### Computed mean nearest-neighbour distance, net spin moment per atom, minimum optical phonon frequency and lattice parameter c of selected crystals of the CdI2 type

Listed below are the calculated mean nearest-neighbour distance, net spin moment per atom, minimum optical phonon frequency and lattice parameter c of 10 crystals of the CdI2 type. The calculations were done with rev-vdW-DF2 in VASP.

```
crystal  mean nearest-neighbour distance (Å)  net moment per atom (μB)  min. optical phonon at Γ (cm⁻¹)  c (Å)
NiBr2                                   2.53                     0.667                           104.50  6.028
MnI2                                    2.89                     1.667                            63.26  6.775
CoO2                                    1.87                     0.219                           459.37  4.183
MnBr2                                   2.68                     1.667                            86.02  6.216
CoBr2                                   2.57                     0.995                            95.20  6.063
MnCl2                                   2.53                     1.667                           138.80  5.773
NiCl2                                   2.38                     0.667                           170.45  5.633
NiI2                                    2.72                     0.652                            74.75  6.502
CoCl2                                   2.41                     1.000                           158.96  5.690
CuBr2                                   2.58                     0.330                            48.04  5.880
```

Looking down the table, one sees that the mean nearest-neighbour distance mostly follows the lattice parameter c: crystals with a larger lattice parameter c usually have a larger mean nearest-neighbour distance. A comparison of NiBr2 with CuBr2 runs against this tendency: NiBr2 has a larger lattice parameter c (6.028 Å against 5.880 Å), and yet its mean nearest-neighbour distance, 2.53 Å, is smaller than the 2.58 Å of CuBr2.

The mean nearest-neighbour distance increases at each step of the series NiCl2 2.38 Å, NiBr2 2.53 Å, NiI2 2.72 Å, in which one element moves down its group while the rest stays the same. The mean nearest-neighbour distance is largest for MnI2 (2.89 Å) and smallest for CoO2 (1.87 Å).